Crystals of space group C2 that contain fluorine compared by band gaps

For 6 crystals of space group C2 that contain fluorine, we calculated the band gaps with PBEsol, using Quantum ESPRESSO. The results are collected in the table that follows. One column is different in kind: the mean atomic mass is simply worked out from the formula of each crystal.

| crystal | band gap (eV) | mean atomic mass (u) |
|---|---|---|
| Os2N3F3 | 0.000 | 59.9 |
| In4N3F3 | 0.000 | 55.8 |
| Ga4N3F3 | 1.338 | 37.8 |
| Tc2N3F3 | 0.000 | 36.6 |
| Sc4N3F3 | 1.862 | 27.9 |
| Al4N3F3 | 2.947 | 20.7 |

Consider Al4N3F3 2.947 eV, Ga4N3F3 1.338 eV, In4N3F3 0.000 eV. As one element is replaced by the next heavier member of its group, the band gap decreases each time. As a rule of thumb, the mean atomic mass runs against the band gap here. A crystal whose band gap is larger mostly has a mean atomic mass that is lower. One exception is Ga4N3F3. Its band gap of 1.338 eV is larger than the 0.000 eV of Tc2N3F3, but its mean atomic mass, at 37.8 u, is higher than that of Tc2N3F3, at 36.6 u. As a rule, PBEsol underestimates band gaps compared with measurement.